Each row of the table is one of 10 point defects in crystals that contain silicon. The columns hold change in volume per atom, distance to the site's neighbours and density of states near the Fermi level. These were obtained from calculations with r2SCAN in the unnamed code.

<table>
<tr><th>crystal</th><th>crystal structure</th><th>defect</th><th>change in volume (%)</th><th>mean distance to neighbours (Å)</th><th>DOS within 0.4 eV of the Fermi level (states/eV per atom)</th></tr>
<tr><td>ThCu2Si2</td><td>I4/mmm</td><td>La-doped, cell of 25 atoms</td><td>0.554</td><td>3.182</td><td>0.248</td></tr>
<tr><td>YSi2</td><td>I4_1/amd</td><td>Zr-doped, cell of 30 atoms</td><td>−1.298</td><td>3.021</td><td>0.406</td></tr>
<tr><td>Hf3Si2</td><td>P4/mbm</td><td>Sn-doped, cell of 30 atoms</td><td>1.878</td><td>2.837</td><td>0.618</td></tr>
<tr><td>Ni3PdSi2Ge2</td><td>Pm</td><td>25% Bi</td><td>6.493</td><td>2.776</td><td>0.334</td></tr>
<tr><td>CoSi</td><td>CsCl type</td><td>In-doped, cell of 32 atoms</td><td>4.344</td><td>2.609</td><td>0.508</td></tr>
<tr><td>Co3Si</td><td>P6_3/mmc</td><td>As-doped, cell of 24 atoms</td><td>1.027</td><td>2.458</td><td>1.065</td></tr>
<tr><td>CoSi2</td><td>fluorite</td><td>6.25% Cd</td><td>3.333</td><td>2.446</td><td>0.409</td></tr>
<tr><td>V5SiB2</td><td>I4/mcm</td><td>Hf-doped, cell of 32 atoms</td><td>2.454</td><td>2.367</td><td>0.441</td></tr>
<tr><td>Nb2WSi3C6</td><td>P3m1</td><td>As-doped, cell of 48 atoms</td><td>2.837</td><td>2.230</td><td>0.275</td></tr>
<tr><td>NbSi5C6</td><td>P3m1</td><td>4.17% B</td><td>0.412</td><td>2.076</td><td>0.157</td></tr>
</table>

Knowing the density of states near the Fermi level of a crystal in this table says little about its change in volume per atom. Zr-doped YSi2 and CoSi2 with 6.25% Cd have nearly the same density of states near the Fermi level, 0.406 states/eV per atom and 0.409 states/eV per atom. Their change in volume per atom differs clearly, with −1.298 % for Zr-doped YSi2 and 3.333 % for CoSi2 with 6.25% Cd.